The table below lists the band gap and mean nearest-neighbour distance of 12 crystals that contain lead, and every value in it was calculated with r2SCAN+rVV10 in VASP.

| crystal | structure | band gap (eV) | mean nearest-neighbour distance (Å) |
|---|---|---|---|
| Si4Ge5Pb2C | P3m1 | 0.000 | 2.374 |
| PdPb2 | I4/mmm | 0.000 | 2.947 |
| Pb4Bi4Te5Se5 | Pm | 0.851 | 3.020 |
| YPbPS | P4/mmm | 0.000 | 2.889 |
| BaAl2PbO6 | P4/mmm | 0.000 | 2.034 |
| Sn3PbO4 | Cm | 1.625 | 2.146 |
| PbSb | P6/mmm | 0.000 | 3.188 |
| PdPb2 | I4/mcm | 0.000 | 2.952 |
| HgPbSe2 | P-6m2 | 0.000 | 2.702 |
| NbSnPbC | R3m | 0.000 | 2.350 |
| Hf3Ge2Pb3C4 | P3m1 | 0.000 | 2.284 |
| Nb6SnPb | Pm-3 | 0.000 | 2.697 |

Sorting the table by band gap leaves the values of mean nearest-neighbour distance in no recognisable order, so the two appear unrelated in this set. Of all the crystals listed, PbSb has the largest mean nearest-neighbour distance (3.188 Å) and BaAl2PbO6 the smallest (2.034 Å).